Here I collect 7 crystals of two elements and give their elastic constant C33, density and elastic constant C44, each calculated with r2SCAN using VASP.

| crystal | C33 (GPa) | density (g/cm³) | C44 (GPa) |
|---|---|---|---|
| Si2Sn (I-4m2) | 122.79 | 3.9 | 58.8 |
| HgSe (wurtzite) | 80.11 | 7.8 | 11.2 |
| CdS (wurtzite) | 92.69 | 4.7 | 14.9 |
| SrPb2 (CdI2 type) | 39.07 | 7.9 | 22.1 |
| MgF2 (rutile) | 214.99 | 3.2 | 58.8 |
| SiGe (P6_3mc) | 196.63 | 3.9 | 53.8 |
| SiC (wurtzite) | 577.59 | 3.2 | 165.7 |

As a tendency, the density falls as the elastic constant C33 rises in this table.